This table covers 9 crystals of space group Fmm2. Listed are mean nearest-neighbour distance and density, calculated at the PBE level with CP2K. Mean atomic mass is taken from the formula and is not an output of the calculations.

| crystal | mean nearest-neighbour distance (Å) | density (g/cm³) | mean atomic mass (u) |
|---|---|---|---|
| HfSi3O8 | 1.6463 | 2.6 | 32.6 |
| K3PSe2S2 | 2.5285 | 2.5 | 46.3 |
| AlGaIn2N4 | 1.9918 | 5.8 | 47.8 |
| Ba2Rh2N3F3 | 2.2783 | 4.9 | 57.9 |
| Al3Cu2Pt | 2.4709 | 7.7 | 67.2 |
| AlGaIn2As4 | 2.5394 | 4.9 | 78.3 |
| TaNbP2 | 2.5409 | 8.7 | 84.0 |
| AlIn3Sb2As2 | 2.6430 | 5.0 | 95.6 |
| TaMo3As4 | 2.5803 | 9.5 | 96.1 |

AlIn3Sb2As2 has the largest mean nearest-neighbour distance, 2.6430 Å, and HfSi3O8 the smallest, 1.6463 Å. In most pairs of crystals, the one with the higher mean atomic mass also has the larger mean nearest-neighbour distance. Compare Ba2Rh2N3F3 and K3PSe2S2: Ba2Rh2N3F3 has the higher mean atomic mass (57.9 u, 46.3 u), yet its mean nearest-neighbour distance of 2.2783 Å is smaller than that of K3PSe2S2, 2.5285 Å.